Computed density, band gap and volume per atom across crystals that contain oxygen

For 18 crystals that contain oxygen, the density, band gap and volume per atom were calculated with LDA using SIESTA 5.4.2. The results are given below. The column of mean atomic mass follows from composition alone.

| crystal | structure | density (g/cm³) | band gap (eV) | mean atomic mass (u) | volume per atom (Å³) |
|---|---|---|---|---|---|
| Li2MgO2 | P-3m1 | 2.846 | 5.28 | 14 | 8.191 |
| Ca4SeO3 | Pm-3m | 3.648 | 2.51 | 36 | 16.346 |
| CsAlC2O6 | R-3 | 3.739 | 4.51 | 28 | 12.431 |
| SrCaO2 | P-6m2 | 4.561 | 2.91 | 40 | 14.537 |
| Y3ScO6 | R3 | 5.144 | 4.50 | 41 | 13.160 |
| Ba4As2O | I4/mmm | 5.447 | 0.64 | 102 | 31.146 |
| KYNb2O6 | I-42m | 5.616 | 0.00 | 41 | 12.117 |
| WMoO6 | Cmcm | 5.730 | 0.24 | 47 | 13.612 |
| HfZn4SiO8 | I-4 | 5.959 | 2.69 | 43 | 11.865 |
| Sr2AlSbO6 | Fm-3m | 6.059 | 2.03 | 42 | 11.511 |
| CdSiO3 | R-3 | 6.191 | 2.70 | 38 | 10.111 |
| SnO2 | CdI2 type | 6.482 | 1.49 | 50 | 12.869 |
| CoO | P4_2/mmc | 6.968 | 0.00 | 37 | 8.929 |
| Sr2CaCu2Bi2O8 | I4/mmm | 7.266 | 0.00 | 59 | 13.535 |
| TaSO | Cmmm | 8.595 | 0.00 | 76 | 14.748 |
| NbVIr2O8 | Pmmm | 8.696 | 0.00 | 55 | 10.443 |
| NbSnPb2O6 | P4/mmm | 8.925 | 0.00 | 72 | 13.434 |
| Hf2BO | R-3m | 12.948 | 0.00 | 96 | 12.305 |

- In most cases, a larger band gap goes with a lower density.
- The tendency does not hold for CdSiO3 and Ba4As2O. The band gap of CdSiO3 is larger, 2.70 eV against 0.64 eV, but its density, 6.191 g/cm³, is higher than that of Ba4As2O, 5.447 g/cm³.
- Likewise, SnO2 has a larger band gap than KYNb2O6 (1.49 eV and 0.00 eV, respectively), while the density of SnO2 (6.482 g/cm³) is higher than that of KYNb2O6 (5.616 g/cm³).
- The mean band gap is 0.00 eV among the 3 crystals that contain niobium and 1.97 eV among the others.